Please find below the mean nearest-neighbour distance, density of states near the Fermi level and lattice parameter c of 10 crystals of the WC type, which I calculated with LDA in SIESTA 5.4.2. I should add that the mean atomic mass comes from the formula, not from the calculations.

```
crystal  mean nearest-neighbour distance (Å)  mean atomic mass (u)  DOS within 0.2 eV of the Fermi level (states/eV per atom)   c (Å)
TiCu                                  2.6041                 55.71                                                      0.973  4.4907
MoSb                                  2.7111                108.86                                                      0.486  3.5825
SnC                                   2.4351                 65.36                                                      0.453  3.0282
TaN                                   2.1997                 97.48                                                      0.038  2.8497
HfSe                                  2.6795                128.73                                                      0.070  3.5960
AlSb                                  3.0818                 74.37                                                      0.502  4.9204
TaC                                   2.2412                 96.48                                                      0.786  2.8384
CdAg                                  2.8819                110.14                                                      0.295  4.6558
SnSb                                  3.3092                120.23                                                      0.489  5.5865
CoCu                                  2.4285                 61.24                                                      1.158  4.1145
```

Crystals with a larger mean nearest-neighbour distance tend, on the whole, to have a larger lattice parameter c as well. An exception can be seen in MoSb, whose mean nearest-neighbour distance (2.7111 Å) is larger than that of TiCu (2.6041 Å), while its lattice parameter c (3.5825 Å) is smaller than that of TiCu (4.4907 Å). The mean nearest-neighbour distance ranges from 2.1997 Å for TaN to 3.3092 Å for SnSb.